Volume per atom, Debye temperature and elastic constant C11, calculated with PET-OMAD-S in UPET, for 10 crystals that contain tantalum. Values are below.

| crystal | structure | volume per atom (Å³) | elastic Debye temperature (K) | C11 (GPa) |
|---|---|---|---|---|
| Ti3Ta2Al11 | P4mm | 15.60 | 492.05 | 188.66 |
| TaWGe2 | R-3m | 17.01 | 215.57 | 220.76 |
| TaNbSi2 | R-3m | 16.59 | 328.96 | 230.89 |
| TaSiGe | P4/nmm | 15.84 | 400.77 | 232.93 |
| TiTaAl2 | P4/mmm | 15.95 | 400.24 | 253.20 |
| TaCuRu2 | Heusler | 13.94 | 326.52 | 282.96 |
| TiTaRuW | F-43m | 15.31 | 324.95 | 348.87 |
| TaBeSi | P6_3/mmc | 12.68 | 506.13 | 349.04 |
| TaC | WC type | 11.32 | 446.27 | 434.69 |
| Ta3MoN4 | P-6m2 | 10.45 | 562.96 | 558.64 |

Crystals with a larger volume per atom mostly have a lower elastic constant C11. Not without exceptions. Compare TaNbSi2 and Ti3Ta2Al11. TaNbSi2 has the larger volume per atom, 16.59 Å³ against 15.60 Å³. But its elastic constant C11 is higher, 230.89 GPa against 188.66 GPa. For elastic constant C11, Ta3MoN4 is at the top with 558.64 GPa and Ti3Ta2Al11 at the bottom with 188.66 GPa.